# Calculated density of states near the Fermi level and distance to the site's neighbours of arsenic-doped crystals that contain tellurium

For 9 arsenic-doped crystals that contain tellurium, the density of states near the Fermi level and distance to the site's neighbours were calculated with PBEsol using the unnamed plane-wave code, and the results are collected in the following table.

```
crystal     crystal structure                             defect  DOS within 0.4 eV of the Fermi level (states/eV per atom)  mean distance to neighbours (Å)
MnTe2                    Pa-3         As-doped, cell of 24 atoms                                                       0.93                            2.604
MnCoTeC                Pmn2_1         As-doped, cell of 32 atoms                                                       0.68                            2.418
ReMoTe2S2                Imm2         As-doped, cell of 24 atoms                                                       0.45                            2.484
FeTe2                    Pnnm         As-doped, cell of 24 atoms                                                       0.36                            2.438
CuTe                        –  As-doped, sheet, cell of 32 atoms                                                       0.33                            2.491
PtTeS                      Cm         As-doped, cell of 36 atoms                                                       0.27                            2.501
Mg4CdTe4Se               R-3m         As-doped, cell of 30 atoms                                                       0.23                            2.756
Sn4TeSe2S5                 Cm         As-doped, cell of 24 atoms                                                       0.21                            2.754
Bi2TeO2                I4/mmm         As-doped, cell of 25 atoms                                                       0.18                            3.691
```

In most cases, a crystal with a larger distance to the site's neighbours has a lower density of states near the Fermi level. For As-doped MnTe2 and As-doped FeTe2 the tendency does not hold. With 2.604 Å, the distance to the site's neighbours of As-doped MnTe2 is larger than the 2.438 Å of As-doped FeTe2, yet its density of states near the Fermi level, 0.93 states/eV per atom, is higher than 0.36 states/eV per atom. The density of states near the Fermi level spans from 0.18 states/eV per atom for As-doped Bi2TeO2 up to 0.93 states/eV per atom for As-doped MnTe2. As-doped MnCoTeC and As-doped FeTe2 have nearly the same distance to the site's neighbours, 2.418 Å and 2.438 Å, but clearly different density of states near the Fermi level, 0.68 states/eV per atom and 0.36 states/eV per atom.